Calculated density and mean nearest-neighbour distance for crystals that contain indium

Let's look at 13 crystals that contain indium. We use SIESTA with PW91 to calculate their density and mean nearest-neighbour distance, and the table sums them up. The mean atomic mass in the table doesn't come from the calculations. We get it straight from the formula.

| crystal | structure | density (g/cm³) | mean nearest-neighbour distance (Å) | mean atomic mass (u) |
|---|---|---|---|---|
| GaInAg2Te4 | Ama2 | 5.531 | 2.745 | 114 |
| GaIn3Sb3As | Pmm2 | 5.292 | 2.765 | 107 |
| In2TeN | R-3m | 7.168 | 2.669 | 93 |
| AlIn4As5 | I-4 | 5.002 | 2.591 | 86 |
| GaIn3As3P | R3m | 5.010 | 2.596 | 84 |
| Ga3In2As5 | R3m | 5.103 | 2.548 | 81 |
| InBSbAs | P3m1 | 5.536 | 2.322 | 81 |
| AlInSbP | P3m1 | 4.304 | 2.600 | 74 |
| VInAg2O5 | P4mm | 6.171 | 2.079 | 51 |
| Ga2InN3 | P3m1 | 6.127 | 2.002 | 49 |
| InBP2 | R3m | 4.128 | 2.189 | 47 |
| Al2InP3 | P3m1 | 3.155 | 2.421 | 44 |
| Al2In3BN6 | P31m | 5.490 | 1.839 | 41 |

The table shows a clear tendency. Crystals whose mean nearest-neighbour distance is larger mostly have a mean atomic mass that is higher too. One exception shows up with Al2InP3 and VInAg2O5: Al2InP3 has the larger mean nearest-neighbour distance (2.421 Å against 2.079 Å), and still its mean atomic mass is lower, 44 u against 51 u. We also see it for AlInSbP compared with AlIn4As5: AlInSbP has the larger mean nearest-neighbour distance, 2.600 Å to 2.591 Å, while its mean atomic mass of 74 u is lower than the 86 u we get for AlIn4As5. If we scan the mean nearest-neighbour distance column, GaIn3Sb3As comes out on top and Al2In3BN6 ends up at the bottom.